The following 15 crystals of space group P3m1 that contain germanium are listed with their volume per atom and density, as calculated in VASP with PBEsol. The mean atomic mass is not a calculated result. It follows from the formula.

\begin{tabular}{lrrr}
\hline
crystal & mean atomic mass (u) & volume per atom (Å³) & density (g/cm³) \\
\hline
Co5Pd3SiGe3 & 71.66 & 12.441 & 9.6 \\
Si6GePb2C7 & 46.23 & 13.668 & 5.6 \\
Ni2Ir5Si2Ge2 & 116.36 & 13.762 & 14.0 \\
MgZnGe2O4 & 37.37 & 14.168 & 4.4 \\
GeSnC2 & 53.84 & 14.264 & 6.3 \\
Si5Ge3C4 & 33.86 & 14.308 & 3.9 \\
TiSiGeC & 40.15 & 15.737 & 4.2 \\
HfSiGeC & 72.80 & 17.675 & 6.8 \\
ZrSiGeC & 50.99 & 18.099 & 4.7 \\
TiGe3O8 & 32.81 & 21.720 & 2.5 \\
WSiGe2O8 & 40.43 & 22.008 & 3.1 \\
TaSi2Ge3 & 75.83 & 22.344 & 5.6 \\
GeSn4C & 93.25 & 26.520 & 5.8 \\
Si2GeSn3 & 80.82 & 27.424 & 4.9 \\
Ge2Pb & 117.49 & 27.807 & 7.0 \\
\hline
\end{tabular}

The density of Ni2Ir5Si2Ge2, 14.0 g/cm³, is the highest in the table. That of TiGe3O8, 2.5 g/cm³, is the lowest. As a tendency, mean atomic mass is higher in crystals whose density is higher. Compare Co5Pd3SiGe3 and GeSn4C: density 9.6 g/cm³ against 5.8 g/cm³, mean atomic mass 71.66 u against 93.25 u. Here the higher density comes with a mean atomic mass that is lower. Although the atoms of GeSn4C are heavier on average, it is the less dense of the two. The reason is its larger volume per atom: 26.520 Å³, compared with 12.441 Å³ for Co5Pd3SiGe3. Down one group, with the other element fixed, the density increases step by step: TiSiGeC 4.2 g/cm³, ZrSiGeC 4.7 g/cm³, HfSiGeC 6.8 g/cm³. Crystals that contain oxygen (3 of them) average 3.3 g/cm³ in density. The remaining crystals average 6.5 g/cm³.